Crystals that contain potassium: lattice thermal conductivity at 300 K, elastic constant C11 and band gap

The numbers below are calculated, not measured: lattice thermal conductivity at 300 K, elastic constant C11 and band gap for 8 crystals that contain potassium, obtained with PBEsol in GPAW.

```
crystal                   lattice thermal conductivity at 300 K (W/(m K))  C11 (GPa)  band gap (eV)
CsKS (P4/nmm)                                                         0.7      30.85           2.38
KNa2Sb (Heusler)                                                      1.2      33.25           0.80
KNaTe (P4/nmm)                                                        1.4      33.47           1.99
KNa2As (Heusler)                                                      0.8      37.39           0.54
KLi2Sb (Heusler)                                                      1.8      59.15           1.46
KF (rock salt)                                                        5.8      71.47           6.15
KIrS2 (P-3m1)                                                        18.5     165.59           1.20
KTaO3 (cubic perovskite)                                             13.7     455.40           2.08
```

There is a general tendency for the elastic constant C11 to be higher when the lattice thermal conductivity at 300 K is higher, but it is a tendency, not a strict rule. KNa2Sb and KNa2As go against the trend. The lattice thermal conductivity at 300 K is higher for KNa2Sb (1.2 W/(m K) versus 0.8 W/(m K)), but the elastic constant C11 of KNa2Sb (33.25 GPa) is lower than that of KNa2As (37.39 GPa). The highest elastic constant C11 in the table belongs to KTaO3 (455.40 GPa). The lowest belongs to CsKS (30.85 GPa).

With PBEsol, calculated band gaps are usually smaller than the measured values.